**The density and mean nearest-neighbour distance of crystals of space group P-42m**

Calculations with GFN1-xTB in tblite 0.8.0 yield the density and mean nearest-neighbour distance for 11 crystals of space group P-42m. These values make up the table. The formula alone fixes the mean atomic mass listed in the table. Such calculations cannot establish that all of these crystals can be made. Some of them have only been described on paper.

```
crystal    mean atomic mass (u)  density (g/cm³)  mean nearest-neighbour distance (Å)
In4SbAs2P                 95.23             5.42                                 2.63
In4As2PN                  81.76             5.57                                 2.41
In4AsP2N                  76.27             5.22                                 2.41
Si2Ge5Sn                  67.25             4.57                                 2.49
Al4SbAs2P                 51.31             3.81                                 2.40
AlGa2InP4                 50.64             3.68                                 2.42
Si5Sn2C                   48.73             3.93                                 2.21
Al4SbAsP2                 45.82             3.43                                 2.41
Al2GaInP4                 45.30             3.32                                 2.42
Si6GeSn                   44.98             3.21                                 2.44
Si6SnC                    37.40             3.15                                 2.21
```

The density is highest for In4As2PN (5.57 g/cm³). It is lowest for Si6SnC (3.15 g/cm³). Where the mean atomic mass is higher, the density is usually higher too. One exception is In4SbAs2P. Its mean atomic mass of 95.23 u exceeds the 81.76 u of In4As2PN, but its density (5.42 g/cm³) is lower than that of In4As2PN (5.57 g/cm³). Density is set by the mean atomic mass and the volume per atom alone. It is their quotient. In units of u and Å³, a factor of 1.6605 yields the density in g/cm³. For the 5 crystals that contain arsenic, the mean density is 4.69 g/cm³. It is 3.64 g/cm³ for all other crystals.